**The distance to the site's neighbours and change in volume per atom of point defects in crystals that contain caesium**

In this section we turn to 18 point defects in crystals that contain caesium, whose distance to the site's neighbours and change in volume per atom were calculated with MACE-MPA-0 using MACE and are set out in the table below.

| crystal | crystal structure | defect | mean distance to neighbours (Å) | change in volume (%) |
|---|---|---|---|---|
| CsLaNF | R3m | S-doped, cell of 28 atoms | 2.97 | 7.509 |
| Cs2SiAs2 | Ibam | 12.5% Sn | 2.62 | 2.848 |
| Cs2Rb2BrCl3 | Pmm2 | 8.33% Te, +0.8% biaxial strain in the (100) plane | 3.99 | 2.590 |
| CsCuO | Cmcm | 25% F | 2.03 | 2.147 |
| CsAuO | I4/mmm | 25% F | 2.26 | 1.650 |
| CsIn2Ag2As3 | P-4m2 | 25% Sn, −0.75% biaxial strain in the (001) plane | 3.01 | 0.932 |
| Cs2PtCl6 | Fm-3m | S-doped, cell of 36 atoms | 2.23 | 0.567 |
| CsFe2As2 | I4/mmm | Si-doped, cell of 25 atoms | 2.23 | 0.379 |
| CsY2AsC | P4mm | 8.33% Ca, +1% biaxial strain in the (001) plane | 2.63 | 0.047 |
| Cs2BrCl | P4/mmm | S-doped, +1.2% biaxial strain in the (001) plane, cell of 32 atoms | 3.89 | -0.035 |
| Cs2Tl2Cl3F3 | R3m | Pb-doped, cell of 30 atoms | 2.60 | -0.103 |
| CsOs2O6 | Fd-3m | Rb-doped, cell of 36 atoms | 3.17 | -0.333 |
| Cs2SnI6 | Fm-3m | Te-doped, cell of 36 atoms | 2.82 | -0.496 |
| CsMgCl3 | P6_3/mmc | Rb-doped, cell of 30 atoms | 3.78 | -0.875 |
| CsH | CsCl type | F-doped, cell of 32 atoms | 3.29 | -1.298 |
| CsLiSO4 | P6_3 | Rb-doped, cell of 28 atoms | 3.15 | -1.715 |
| CsCdF3 | cubic perovskite | Mg-doped, cell of 35 atoms | 2.10 | -3.289 |
| CsCl | CsCl type | 25% Ba | 3.59 | -3.833 |

If one sets the change in volume per atom against the distance to the site's neighbours, no consistent pattern emerges for these crystals.